Below are the longitudinal speed of sound and maximum zone-centre phonon frequency without LO shift of 8 crystals of space group Cm that contain phosphorus. They were calculated, not measured. The method was MACE-MPA-0, and the program was MACE. Mean atomic masses come from the formulas alone. No calculation was needed for them.

| crystal | mean atomic mass (u) | longitudinal speed of sound (km/s) | max. phonon at Γ, no LO shift (cm⁻¹) |
|---|---|---|---|
| B6PN5 | 14 | 12.822 | 956.4 |
| Al6PN5 | 22 | 9.537 | 746.4 |
| Al4AsP3 | 34 | 7.500 | 411.7 |
| Al3AsP2 | 36 | 7.070 | 419.3 |
| Ga6PN5 | 43 | 6.033 | 552.6 |
| GaIn2P3 | 65 | 5.106 | 341.9 |
| In3AsPN | 77 | 4.321 | 441.1 |
| TaCrWAsP2 | 92 | 5.586 | 310.9 |

The table shows a tendency. A higher mean atomic mass usually comes with a lower longitudinal speed of sound. TaCrWAsP2 does not fit this pattern when set beside GaIn2P3. Its mean atomic mass is higher, 92 u against 65 u. Its longitudinal speed of sound is higher, 5.586 km/s against 5.106 km/s. Sorted by longitudinal speed of sound, the table starts with In3AsPN at 4.321 km/s. It ends with B6PN5 at 12.822 km/s. The series B6PN5 12.822 km/s, Al6PN5 9.537 km/s, Ga6PN5 6.033 km/s follows one group of the periodic table downward. Each step lowers the longitudinal speed of sound.